Computed gap between filled and empty levels and maximum atomic spin moment, aluminium-doped crystals

Calculations with r2SCAN in the unnamed code gave the gap between filled and empty levels and maximum atomic spin moment of the 8 aluminium-doped crystals in this table. All crystal structures had first been relaxed with PBE.

```
crystal    crystal structure                      defect  gap between filled and empty levels (eV)  max. spin moment of an atom (μB)
Na2CoSnO4               C2/m  Al-doped, cell of 32 atoms                                      0.00                              2.39
TiSiO4                    P2  Al-doped, cell of 36 atoms                                      0.00                              0.13
WSiO4                  I-4m2  Al-doped, cell of 24 atoms                                      1.00                              0.30
SiGeSnN4                  Pm  Al-doped, cell of 28 atoms                                      0.00                              0.18
MgHfSi2O7                 C2  Al-doped, cell of 33 atoms                                      0.67                              0.35
SiO2                      P1  Al-doped, cell of 48 atoms                                      0.25                              0.31
Ti2CoNiO6                 R3  Al-doped, cell of 40 atoms                                      0.00                              2.43
NbVZnCdO7                 P1  Al-doped, cell of 44 atoms                                      0.58                              0.68
```

At 2.43 μB, the maximum atomic spin moment of Al-doped Ti2CoNiO6 is the largest. At 0.13 μB, that of Al-doped TiSiO4 is the smallest. The gap between filled and empty levels gives no clear guide to the maximum atomic spin moment here. Averaged over the 5 crystals that contain silicon, the maximum atomic spin moment is 0.25 μB, against 1.83 μB for the others.